### Calculated mean nearest-neighbour distance and density of crystals of space group P2_13

For 14 crystals of space group P2_13, the mean nearest-neighbour distance and density were calculated with MACE 0.3.16 at the MACE-MPA-0 level and are given in the table. The mean atomic mass is not a result of the calculations. It follows directly from the chemical formula.

```
crystal,mean nearest-neighbour distance (Å),mean atomic mass (u),density (g/cm³)
GaPt,2.62,132,14.45
IrSi,2.48,110,13.86
AlPt,2.61,111,12.57
RuGe,2.47,87,9.86
FeGe,2.37,64,8.36
HfSO,2.24,76,8.20
PdSbSe,2.65,102,7.80
PdSnSe,2.64,101,7.70
AlRu,2.48,64,7.63
CrGe,2.43,62,7.52
PdAsSe,2.48,87,7.46
MoSi,2.45,62,7.06
CoSi,2.31,44,6.73
SiO2,1.62,20,2.10
```

The largest mean nearest-neighbour distance in the table is that of PdSbSe, 2.65 Å, and the smallest is that of SiO2, 1.62 Å. A larger mean nearest-neighbour distance usually goes together with a higher mean atomic mass in this table.

The trend is broken by MoSi and HfSO. With 2.45 Å, MoSi has a larger mean nearest-neighbour distance than HfSO with 2.24 Å, but the mean atomic mass of MoSi (62 u) is lower than that of HfSO (76 u). IrSi and MoSi have nearly the same mean nearest-neighbour distance (2.48 Å and 2.45 Å) but clearly different mean atomic masses (110 u and 62 u).